# Debye temperature and mean nearest-neighbour distance of crystals with the fluorite structure

Below are 9 crystals with the fluorite structure. Their Debye temperature and mean nearest-neighbour distance were calculated using PBEsol as implemented in GPAW 26.7.0.

```
crystal,elastic Debye temperature (K),mean nearest-neighbour distance (Å)
HfO2,498.5,2.1854
CoSi2,539.1,2.3067
CeO2,472.9,2.3403
BiO2,317.3,2.3551
BaF2,276.3,2.6691
TiBr2,266.8,2.8221
SrCl2,240.9,2.9887
SrBr2,172.0,3.1672
SrI2,129.1,3.4257
```

The highest Debye temperature belongs to CoSi2 (539.1 K), the lowest Debye temperature to SrI2 (129.1 K). Crystals with a higher Debye temperature tend to have a smaller mean nearest-neighbour distance.

Not every pair fits. CoSi2 has a Debye temperature of 539.1 K and HfO2 one of 498.5 K, yet the mean nearest-neighbour distance of CoSi2 (2.3067 Å) is larger than that of HfO2 (2.1854 Å). Down the group the Debye temperature drops steadily: SrCl2 240.9 K, SrBr2 172.0 K, SrI2 129.1 K. Splitting the table, the 3 crystals that contain strontium give a mean Debye temperature of 180.7 K, the remainder 395.1 K.